# The density and mean nearest-neighbour distance of crystals of space group Pm-3m that contain nitrogen

For 10 crystals of space group Pm-3m that contain nitrogen, the density and mean nearest-neighbour distance were calculated with revTPSS in VASP 6.6.1. The values are collected in the following table. The column with the mean atomic mass is derived from the formula and not from any calculation.

| crystal | density (g/cm³) | mean atomic mass (u) | mean nearest-neighbour distance (Å) |
|---|---|---|---|
| Fe3NiN | 7.63 | 48.0 | 2.0241 |
| Sc3InN | 4.98 | 52.7 | 2.4078 |
| Fe3RhN | 8.55 | 56.9 | 2.0619 |
| Fe3PdN | 8.58 | 57.6 | 2.0684 |
| Zr3HfN4 | 8.87 | 63.5 | 2.2826 |
| Ca3AuN | 4.90 | 66.2 | 2.6115 |
| Ca3BiN | 4.83 | 68.6 | 2.6550 |
| ZrHf3N4 | 12.20 | 85.3 | 2.2647 |
| Ba3PN | 4.77 | 91.4 | 2.9339 |
| Ba3BiN | 6.10 | 127.0 | 3.0158 |

The mean nearest-neighbour distance and the mean atomic mass tend to rise together: where the mean nearest-neighbour distance is larger, the mean atomic mass is mostly higher too. The comparison of Sc3InN with Fe3PdN departs from the trend: the mean nearest-neighbour distance is 2.4078 Å for Sc3InN and 2.0684 Å for Fe3PdN, but the mean atomic mass is 52.7 u and 57.6 u, so Sc3InN has the lower value. Ca3AuN and ZrHf3N4 form a further exception: the larger mean nearest-neighbour distance belongs to Ca3AuN (2.6115 Å compared with 2.2647 Å), yet its mean atomic mass is lower (66.2 u compared with 85.3 u). Of all entries, Ba3BiN shows the largest mean nearest-neighbour distance and Fe3NiN the smallest, with values of 3.0158 Å and 2.0241 Å.